Listed below are 6 crystals of space group P6_3/mmc together with their lattice parameter a and elastic constant C44. These values were obtained from calculations with rev-vdW-DF2 performed in CP2K 2026.2. Unlike the other columns, the mean atomic mass was derived from the formula of each crystal rather than calculated.

```
crystal	mean atomic mass (u)	a (Å)	C44 (GPa)
MoS2	53	3.18	16.17
WO2	72	2.82	14.73
InS	73	3.91	10.20
InSe	97	4.08	7.82
MoTe2	117	3.59	17.33
InTe	121	4.37	7.38
```

On the whole, the lattice parameter a decreased as the elastic constant C44 increased, so that crystals with a higher elastic constant C44 mostly had a smaller lattice parameter a. A comparison of MoTe2 and WO2 gave a contrary result: MoTe2 had a higher elastic constant C44 (17.33 GPa, against 14.73 GPa for WO2), but its lattice parameter a was larger (3.59 Å, against 2.82 Å). The elastic constant C44 ranged from 7.38 GPa for InTe to 17.33 GPa for MoTe2. For the rest of the table the mean elastic constant C44 was 16.08 GPa, whereas for the 3 crystals that contain indium it was 8.47 GPa.